Below you will find 12 indium-doped crystals. Their change in volume per atom, substitution energy and distance to the site's neighbours were calculated with SevenNet-l3i5+D3(BJ), and SevenNet 0.13.0 was the program used.

| crystal | crystal structure | defect | change in volume (%) | substitution energy (eV) | mean distance to neighbours (Å) |
|---|---|---|---|---|---|
| HgCdTe2 | R3m | In-doped, cell of 28 atoms | 0.12 | -0.3 | 2.834 |
| Sb2AsS2 | C2/m | In-doped, cell of 30 atoms | -0.64 | -0.1 | 2.705 |
| Cd3Hg3Te4Se2 | P3m1 | In-doped, cell of 36 atoms | 0.39 | 0.2 | 2.738 |
| CdPbI4 | R-3m | In-doped, cell of 24 atoms | -1.39 | 0.4 | 3.054 |
| GaAs | zinc blende | In-doped, cell of 54 atoms | 0.86 | 0.4 | 2.601 |
| MgZn3O4 | I-42m | In-doped, cell of 32 atoms | 2.10 | 0.6 | 2.093 |
| Al2Ru | Fddd | In-doped, cell of 48 atoms | 1.13 | 1.6 | 2.707 |
| Ba2ZrSnO6 | P4/mmm | In-doped, cell of 40 atoms | 0.99 | 1.7 | 2.163 |
| Si2GeSnO8 | Cmmm | In-doped, cell of 48 atoms | 2.48 | 1.8 | 2.089 |
| Hf2TeSeS2 | Pm | In-doped, cell of 24 atoms | 0.71 | 2.9 | 2.787 |
| ScAlO3 | R32 | In-doped, cell of 40 atoms | 2.60 | 3.8 | 2.165 |
| Si3Ge3N8 | P-6 | In-doped, cell of 28 atoms | 5.94 | 5.4 | 2.054 |

One trend stands out: when the change in volume per atom is larger, the substitution energy is in most cases higher too. Not every pair follows it. Compare In-doped MgZn3O4 and In-doped Hf2TeSeS2: the change in volume per atom of In-doped MgZn3O4 is 2.10 %, that of In-doped Hf2TeSeS2 is 0.71 %, but for the substitution energy we find 0.6 eV for In-doped MgZn3O4 and 2.9 eV for In-doped Hf2TeSeS2, so the substitution energy of In-doped MgZn3O4 is lower. Looking down the column, In-doped Si3Ge3N8 has the highest substitution energy in the table (5.4 eV), while In-doped HgCdTe2 has the lowest (-0.3 eV). Of the crystals listed, 3 contain cadmium. Their mean substitution energy is 0.1 eV, while the others have a mean of 2.0 eV. A note on the defects: they are neutral, and their energies are for atoms exchanged with the pure elements.